## Results for crystals that contain oxygen: net spin moments per atom

The following table holds net spin moments per atom of 9 crystals that contain oxygen, as computed with PBE in CP2K. Before these calculations, another method, PBEsol, relaxes the crystal structures. We take the mean atomic mass from the formula, not from the calculations.

```
crystal     structure  net moment per atom (μB)  mean atomic mass (u)
LaAlFe2O6          R3                     0.000                    37
Ba3SrRu2O9      P-3m1                     0.000                    56
Li2MnSiO4       I-42m                     0.000                    20
La2TiGaO6      P4/mmm                     0.061                    49
AlNiO3            R-3                     0.200                    27
La2AlFeO6       Fm-3m                     0.497                    46
BaMnO3         P6_3mc                     0.600                    48
Cr3WO8           Cmmm                     0.664                    39
FeSbO3           P4mm                     0.999                    45
```

In this table the net spin moment per atom and the mean atomic mass show no clear relation.